Calculations with SevenNet-0 in SevenNet 0.13.0 were carried out for 17 crystals of space group P-6m2. The table gives the resulting density, formation energy and mean nearest-neighbour distance. Calculations of this kind do not establish whether all of these crystals can be synthesised, and some of them exist only on paper.

```
crystal     density (g/cm³)  formation energy (eV/atom)  mean nearest-neighbour distance (Å)
LiLaF4                  4.8                       -3.46                                 2.37
Sc2AlBiO6               5.3                       -2.58                                 2.06
KSrCO3F                 2.9                       -2.47                                 1.85
RbSrCO3F                3.5                       -2.47                                 1.86
Ca2ZnO3                 3.5                       -2.35                                 2.23
ZrTiN2                  6.3                       -1.64                                 2.20
HfVN2                  10.4                       -1.30                                 2.15
MgZnNF                  4.1                       -1.23                                 2.03
Ti4TeS3                 5.3                       -1.22                                 2.51
BaSrZr2Te6              5.8                       -1.18                                 3.10
Ti4AlGaC2               4.7                       -0.82                                 2.30
Sc4ZnPb                 5.5                       -0.31                                 2.96
W2MoN3                 13.5                       -0.29                                 2.18
Co8SiGe3                8.7                       -0.21                                 2.35
Fe4AsC2Cl               6.4                        0.09                                 2.15
Au2PtIr                19.8                        0.22                                 2.82
GaAu2BC2               11.0                        1.09                                 2.14
```

The highest formation energy in the table belongs to GaAu2BC2 (1.09 eV/atom), the lowest to LiLaF4 (-3.46 eV/atom). A higher density mostly goes together with a higher formation energy in this table. Not every pair follows the trend, however. ZrTiN2 has a higher density than Ti4AlGaC2, with 6.3 g/cm³ compared with 4.7 g/cm³, but its formation energy of -1.64 eV/atom is lower than the -0.82 eV/atom of Ti4AlGaC2. Averaged over the 4 crystals that contain oxygen, the formation energy is -2.47 eV/atom. For the others, the average is -0.79 eV/atom.